## Computed electron affinity and minimum direct gap for a set of films that contain lead

Table 1 gives calculated values of electron affinity and minimum direct gap for 10 films that contain lead. The calculations used HSE06 and were run in VASP 6.6.1. All calculations start from structures that had been relaxed with PBEsol.

| crystal | crystal structure | film | electron affinity (eV) | minimum direct gap (eV) |
|---|---|---|---|---|
| CdPbF4(001) | – | 8 Å, Cd at the surface | 3.04 | 5.629 |
| SnPbF4(001) | – | 8 Å, Sn at the surface | 2.14 | 5.186 |
| Pb2TeS(11-20) | R-3m | 4.4 Å | 3.09 | 2.208 |
| SnPb4Se5(010) | R-3m | 4.3 Å | 3.12 | 1.954 |
| Pb4TeSe2S(110) | P4mm | 6.1 Å | 3.01 | 1.625 |
| Sn2PbS3(11-20) | P-3m1 | 8.2 Å | 3.29 | 1.536 |
| SrPbTe2(110) | – | 9 Å, Pb at the surface | 4.15 | 1.428 |
| Mg2PbSe3(001) | – | 9 Å, Mg at the surface | 4.56 | 1.327 |
| PbS(110) | rock salt | 14.6 Å | 4.02 | 0.436 |
| Ge2Pb3Te5(11-20) | – | 11 Å, Ge at the surface | 4.43 | 0.368 |

Crystals with a larger minimum direct gap tend to have a smaller electron affinity. One exception concerns Pb2TeS(11-20) and Pb4TeSe2S(110). Of the two, Pb2TeS(11-20) has the larger minimum direct gap, at 2.208 eV compared with 1.625 eV. Its electron affinity of 3.09 eV is nevertheless larger than the 3.01 eV found for Pb4TeSe2S(110). CdPbF4(001) shows the largest minimum direct gap in the table, with 5.629 eV. Ge2Pb3Te5(11-20) lies at the other end, with 0.368 eV.